# Mean nearest-neighbour distance and work function for a set of films that contain gold

The table below lists the mean nearest-neighbour distance and work function of 9 films that contain gold, calculated with PBE in GPAW.

```
crystal,crystal structure,film,mean nearest-neighbour distance (Å),work function (eV)
GaAu(001),Pnma,16.1 Å,2.6424,4.10
Zn2Cu5Au3(110),–,"10 Å, Zn at the surface",2.6489,4.28
Al2CuAgAu(001),–,"9 Å, Au at the surface",2.5707,4.46
CoAuGe2(100),Pmn2_1,7.3 Å,2.3877,4.50
AgAu(110),P4/mmm,8.2 Å,2.9021,4.57
AlGaAu(110),half-Heusler,8.6 Å,2.6486,4.57
Nb9Au2(111),–,"10 Å, Au at the surface",2.7320,4.58
HfGaAu(11-20),P-6m2,4.5 Å,2.8416,4.59
Au3Bi(100),Pmmn,11.6 Å,2.9063,4.62
```

On the whole, the work function tends to be larger where the mean nearest-neighbour distance is larger. GaAu(001) and CoAuGe2(100) go against this. The mean nearest-neighbour distance of GaAu(001) is larger (2.6424 Å against 2.3877 Å), but its work function is smaller than that of CoAuGe2(100) (4.10 eV against 4.50 eV). Of all the crystals here, Au3Bi(100) has the largest work function (4.62 eV), while GaAu(001) has the smallest (4.10 eV).